## A look at volume per atom, minimum direct gap and density across crystals that contain gallium

Below you'll find the volume per atom, minimum direct gap and density of 15 crystals that contain gallium. Everything was calculated in VASP at the PBE level. The mean atomic mass is fixed by the formula alone and isn't an output of the calculations.

```
crystal	structure	volume per atom (Å³)	minimum direct gap (eV)	density (g/cm³)	mean atomic mass (u)
Al4GaBN6	Cm	10.027	3.458	3.761	22.7
Ga2O3	Ia-3	10.432	2.302	5.967	37.5
Ga2O3	R-3	10.600	2.633	5.873	37.5
LuGaO3	I4/mcm	10.959	3.653	8.870	58.5
Ga2InN3	I4/mmm	11.013	1.135	7.446	49.4
YGa3N4	C2/m	11.438	1.075	6.426	44.3
InGaZnO4	Imma	12.046	1.484	6.182	44.8
ZnGaTlO4	R3m	12.797	0.327	7.479	57.6
AlGaIn2N4	Fmm2	13.446	0.731	5.902	47.8
GaBi3O6	R3	15.221	2.439	8.647	79.3
Ga3BP4	R3m	18.527	0.696	3.853	43.0
AlGa4As4P	Cm	23.092	0.720	4.577	63.7
AlGa2As3	R3	23.692	0.502	4.570	65.2
GaHgSe2	I-42m	25.851	0.638	6.877	107.1
Ga7Te10	R32	33.509	0.900	5.142	103.8
```

Volume per atom and minimum direct gap mostly pull in opposite directions in this table. Ga7Te10 and ZnGaTlO4 don't follow the trend. The volume per atom of Ga7Te10 is 33.509 Å³, that of ZnGaTlO4 12.797 Å³, yet Ga7Te10 has the larger minimum direct gap: 0.900 eV against 0.327 eV. Compare GaBi3O6 with YGa3N4 as well: GaBi3O6 has a larger volume per atom, 15.221 Å³ against 11.438 Å³, and still its minimum direct gap of 2.439 eV is larger than the 1.075 eV we get for YGa3N4.